I calculated the gap between filled and empty levels, outward shift of the neighbours and defect formation energy of 10 oxygen vacancies with rVV10, running the unnamed code, and set out the values in the table below.

| crystal | crystal structure | defect | gap between filled and empty levels (eV) | mean outward shift of neighbours (Å) | defect formation energy (eV) |
|---|---|---|---|---|---|
| CrO3 | Ama2 | O vacancy (site 3 of 3), cell of 31 atoms | 0.000 | -0.47 | 2.821 |
| MoO3 | P2_1/m | O vacancy (site 2 of 3), cell of 31 atoms | 0.000 | 0.01 | 4.547 |
| WMoO6 | Pm | O vacancy (site 6 of 6), cell of 31 atoms | 0.000 | 0.49 | 3.610 |
| SnPbO2 | Pmm2 | O vacancy (next to 1 Pb and 3 Sn), cell of 23 atoms | 0.164 | -0.06 | 3.907 |
| GeSnO2 | P4/nmm | O vacancy (next to 4 Ge), cell of 31 atoms | 0.284 | 0.00 | 4.102 |
| PbO | Pbcm | O vacancy, cell of 31 atoms | 0.593 | -0.06 | 0.932 |
| Sn2O3 | C2/m | O vacancy (site 1 of 3), cell of 29 atoms | 0.676 | 0.08 | 3.567 |
| Cu2SO4 | Fddd | O vacancy, cell of 27 atoms | 1.080 | -0.29 | 2.498 |
| HgO | Pnma | O vacancy, cell of 31 atoms | 1.220 | -0.28 | 0.502 |
| Bi2SeO5 | Aem2 | O vacancy (site 1 of 6), cell of 31 atoms | 1.306 | -0.32 | 2.579 |

The defect formation energy ranges from 0.502 eV for the O vacancy in HgO to 4.547 eV for the O vacancy in MoO3. There is a tendency, though not a strict one, for the defect formation energy to decrease as the gap between filled and empty levels increases. Consider the O vacancy in GeSnO2 and the O vacancy in CrO3. The gap between filled and empty levels is 0.284 eV for the O vacancy in GeSnO2 and 0.000 eV for the O vacancy in CrO3, so the O vacancy in GeSnO2 has the larger gap between filled and empty levels. Its defect formation energy, however, is higher: 4.102 eV, as against 2.821 eV. The O vacancy in Bi2SeO5 and the O vacancy in PbO also run against the tendency: the gap between filled and empty levels is 1.306 eV for the O vacancy in Bi2SeO5 and 0.593 eV for the O vacancy in PbO, yet the defect formation energy is 2.579 eV for the O vacancy in Bi2SeO5 and 0.932 eV for the O vacancy in PbO, so the defect formation energy of the O vacancy in Bi2SeO5 is higher. Each defect is taken as neutral, and atoms are exchanged with the pure elements when computing its energy.